Using VASP with PBEsol, the change in volume per atom and distance to the site's neighbours of 18 point defects in crystals that contain mercury were calculated, and they are listed in the following table.

```
crystal       crystal structure                                               defect  change in volume (%)  mean distance to neighbours (Å)
Zn3Hg3SeS5                 P3m1                            B-doped, cell of 36 atoms                 −1.50                            1.991
BeCd2HgSe4                 Pmm2                            P-doped, cell of 32 atoms                 −1.13                            2.338
CdHgS2                       Cm  12.5% Mn, +0.8% biaxial strain in the (10-10) plane                 −0.94                            2.387
Cu2HgGeS4                 I-42m                           Ni-doped, cell of 32 atoms                 −0.47                            2.201
Cd3Hg2Te3Se2                R3m                           Al-doped, cell of 30 atoms                 −0.43                            2.642
ZnHg3Te4                  P-43m                           Sb-doped, cell of 32 atoms                 −0.40                            2.680
Hg4SeS3                   P-43m                            P-doped, cell of 32 atoms                 −0.36                            2.445
Cd2HgS3                    P3m1                            P-doped, cell of 36 atoms                 −0.07                            2.469
Li3Mg3Hg2                 P-6m2                           Al-doped, cell of 24 atoms                 −0.04                            2.957
CuAgHgSnS4                  I-4                           Zn-doped, cell of 64 atoms                  0.68                            2.334
Hg8Se3S5                   P3m1                                               20% As                  0.78                            2.594
Ti2HgSn                    Pmmm                                             12.5% Bi                  0.91                            3.002
Hg5Te4S                    Imm2                                               25% Bi                  0.91                            2.843
MgZnHgTe3                  Imm2                                             6.67% Cl                  1.07                            2.959
MgHgTeSe                    R3m                                               25% In                  1.70                            2.798
HgCdTe2                   P-4m2                                               25% In                  2.08                            2.869
Hg4TeS3                   P-4m2                                             6.25% Bi                  2.28                            2.717
ZnCd2Hg2Te5                 R3m                           Bi-doped, cell of 30 atoms                  2.52                            3.027
```

- The change in volume per atom and the distance to the site's neighbours tend to rise together: a larger change in volume per atom usually goes with a larger distance to the site's neighbours.
- The tendency does not hold for Zn-doped CuAgHgSnS4 and Al-doped Cd3Hg2Te3Se2. Although the change in volume per atom of Zn-doped CuAgHgSnS4 is larger (0.68 % against −0.43 %), its distance to the site's neighbours is smaller (2.334 Å against 2.642 Å).
- For the 8 crystals that contain tellurium, the mean change in volume per atom comes to 1.22 %. The remaining crystals have a mean of −0.21 %.